We take 7 crystals of space group R-3 and compare their minimum direct gaps, calculated with LDA using Quantum ESPRESSO 7.5. Before these calculations, the structures had been relaxed with PBEsol. Unlike the other columns, the mean atomic mass is fixed by the formula rather than calculated.

```
crystal    mean atomic mass (u)  minimum direct gap (eV)
La2YAlO6                  48.97                     4.36
Li2NbSbO6                 32.45                     3.29
MgSnO3                    38.20                     2.89
Li8PtO6                   23.11                     2.17
CdPtF6                    52.68                     2.10
MgTiO3                    24.03                     3.58
LiNbO3                    29.57                     3.95
```

Looking at minimum direct gap, the range runs from 2.10 eV for CdPtF6 up to 4.36 eV for La2YAlO6. Plot mean atomic mass against minimum direct gap for this set and you get a scatter without an obvious trend.